### Density, maximum zone-centre phonon frequency without LO shift and minimum optical phonon frequency, crystals of two elements

8 crystals of two elements with their density, maximum zone-centre phonon frequency without LO shift and minimum optical phonon frequency, calculated with PBEsol in GPAW 26.7.0. Unlike the other columns, mean atomic mass follows directly from the formula.

\begin{tabular}{lrrrrr}
\hline
crystal & structure & mean atomic mass (u) & density (g/cm³) & max. phonon at Γ, no LO shift (cm⁻¹) & min. optical phonon at Γ (cm⁻¹) \\
\hline
Rb2S & antifluorite & 67.7 & 2.99 & 146.61 & 82.60 \\
TeSe & P4/mmm & 103.3 & 6.44 & 149.92 & 89.02 \\
Zn2Ge & antifluorite & 67.8 & 6.44 & 169.95 & 128.92 \\
Cd3Pd2 & P-3m1 & 110.0 & 9.58 & 186.40 & 84.90 \\
CoAg & WC type & 83.4 & 10.03 & 229.63 & 98.76 \\
MgAl & R-3m & 25.6 & 2.23 & 306.11 & 152.47 \\
SiGe2 & I-4m2 & 57.8 & 4.37 & 400.73 & 78.13 \\
Li3As & P6\_3/mmc & 23.9 & 2.49 & 465.52 & 80.77 \\
\hline
\end{tabular}

Where mean atomic mass is higher, density is mostly higher as well. Rb2S and SiGe2 go against this. Rb2S has the higher mean atomic mass (67.7 u against 57.8 u) but a lower density (2.99 g/cm³ against 4.37 g/cm³). Rb2S has heavier atoms than SiGe2 yet is less dense. The reason is the volume per atom, 37.54 Å³ against 21.93 Å³. Density is highest for CoAg (10.03 g/cm³) and lowest for MgAl (2.23 g/cm³). Rb2S and Zn2Ge have nearly the same mean atomic mass (67.7 u, 67.8 u) but clearly different density (2.99 g/cm³, 6.44 g/cm³).